**Values of volume per atom and density across crystals of three elements**

For 12 crystals of three elements, the volume per atom and density were calculated with SevenNet-l3i5+D3(BJ) using SevenNet 0.13.0 and are given below. The mean atomic mass is not a calculated result but follows from the chemical formula.

| crystal | structure | mean atomic mass (u) | volume per atom (Å³) | density (g/cm³) |
|---|---|---|---|---|
| HfRhBi | half-Heusler | 163 | 21.5 | 12.6 |
| Zn3PbTe4 | P-43m | 114 | 32.1 | 5.9 |
| Re3Se4Cl | P-1 | 114 | 21.6 | 8.8 |
| GaAgTe2 | I-42d | 108 | 30.2 | 6.0 |
| Cs2ClF | P4/mmm | 80 | 35.9 | 3.7 |
| SiGe5Sn2 | I-4 | 79 | 24.9 | 5.2 |
| SnSeS | Pm | 77 | 24.5 | 5.2 |
| BaTiO3 | P4mm | 47 | 13.1 | 5.9 |
| HfTi3O8 | Cmmm | 38 | 11.0 | 5.7 |
| Ge2SiN4 | P2_1/m | 33 | 11.8 | 4.6 |
| MgGeN2 | P3m1 | 31 | 12.0 | 4.3 |
| NaLiO | half-Heusler | 15 | 11.1 | 2.3 |

Crystals with a larger volume per atom tend to have a higher mean atomic mass as well. The trend does not hold for Cs2ClF and HfRhBi. Although the volume per atom of Cs2ClF is larger (35.9 Å³ versus 21.5 Å³), its mean atomic mass, 80 u, is lower than that of HfRhBi, 163 u. The comparison of SiGe5Sn2 with Re3Se4Cl shows the same kind of deviation, as SiGe5Sn2 has a larger volume per atom, 24.9 Å³ compared with 21.6 Å³, and nevertheless a lower mean atomic mass, 79 u compared with 114 u. Among these crystals, the volume per atom of Cs2ClF is largest, at 35.9 Å³. That of HfTi3O8 is smallest, at 11.0 Å³.